**Crystals that contain scandium: calculated elastic constant C13, transverse speed of sound, formation energy and Poisson's ratio**

The table below lists the elastic constant C13, transverse speed of sound, formation energy and Poisson's ratio of 11 crystals that contain scandium. I calculated all values with MACE-MPA-0 in MACE 0.3.16.

| crystal | structure | C13 (GPa) | transverse speed of sound (km/s) | formation energy (eV/atom) | Poisson's ratio |
|---|---|---|---|---|---|
| CsScPBr | R3m | 15.0 | 1.982 | −1.275 | 0.2929 |
| Sc2TeO2 | I4/mmm | 37.4 | 2.745 | −2.859 | 0.3007 |
| Sc2AlGa3P5N | P31m | 61.0 | 2.106 | −0.524 | 0.3975 |
| Sc2AlBiO6 | R-3 | 64.9 | 3.444 | −2.816 | 0.3008 |
| Sc2InCuO4 | P-6m2 | 66.7 | 3.259 | −2.557 | 0.3230 |
| Sr2ScTaO6 | P4/mmm | 75.3 | 3.830 | −3.296 | 0.2578 |
| YSc4N5 | R-3m | 75.3 | 5.703 | −1.883 | 0.1755 |
| Sc6InN7 | R-3m | 79.7 | 5.286 | −1.632 | 0.2045 |
| ScGaO3 | R-3c | 80.3 | 3.810 | −2.736 | 0.2919 |
| YSc2In2N5 | R-3m | 81.3 | 3.876 | −0.986 | 0.2529 |
| Sc5GaN6 | P-3m1 | 84.4 | 5.404 | −1.640 | 0.2200 |

The highest formation energy in the table belongs to Sc2AlGa3P5N, at −0.524 eV/atom, and the lowest to Sr2ScTaO6, at −3.296 eV/atom. If I sort the crystals by formation energy, the elastic constants C13 show no clear pattern along the list.